### Calculated density, formation energy, mean nearest-neighbour distance and density of states near the Fermi level of crystals of space group Pmma

VASP calculations with r2SCAN provided the density, formation energy, mean nearest-neighbour distance and density of states near the Fermi level of the 8 crystals of space group Pmma in the table.

| crystal | density (g/cm³) | formation energy (eV/atom) | mean nearest-neighbour distance (Å) | DOS within 0.2 eV of the Fermi level (states/eV per atom) |
|---|---|---|---|---|
| RhW | 16.2 | −0.1369 | 2.7092 | 0.7 |
| HfNi2Si | 10.1 | −0.5959 | 2.4260 | 0.5 |
| ZrPtSi2 | 8.6 | −0.6926 | 2.5506 | 0.5 |
| IrW | 20.9 | −0.2939 | 2.7262 | 0.6 |
| CoW | 15.7 | 0.2111 | 2.5772 | 0.8 |
| BaCuO2 | 6.1 | −1.8033 | 2.1260 | 0.3 |
| VPt | 14.5 | −0.6049 | 2.6661 | 1.0 |
| NbWAsC | 10.6 | −0.0626 | 2.2672 | 0.5 |

The formation energy ranges from −1.8033 eV/atom for BaCuO2 to 0.2111 eV/atom for CoW. Where the formation energy is higher, the density is mostly higher too. CoW and IrW are one exception. CoW has the higher formation energy of the two, 0.2111 eV/atom compared with −0.2939 eV/atom, while its density, 15.7 g/cm³, is lower than that of IrW, 20.9 g/cm³. Moving one element down its group gives the series CoW 0.2111 eV/atom, RhW −0.1369 eV/atom, IrW −0.2939 eV/atom, along which the formation energy falls throughout. The mean formation energy is −0.0706 eV/atom for the 4 crystals that contain tungsten and −0.9242 eV/atom for the rest.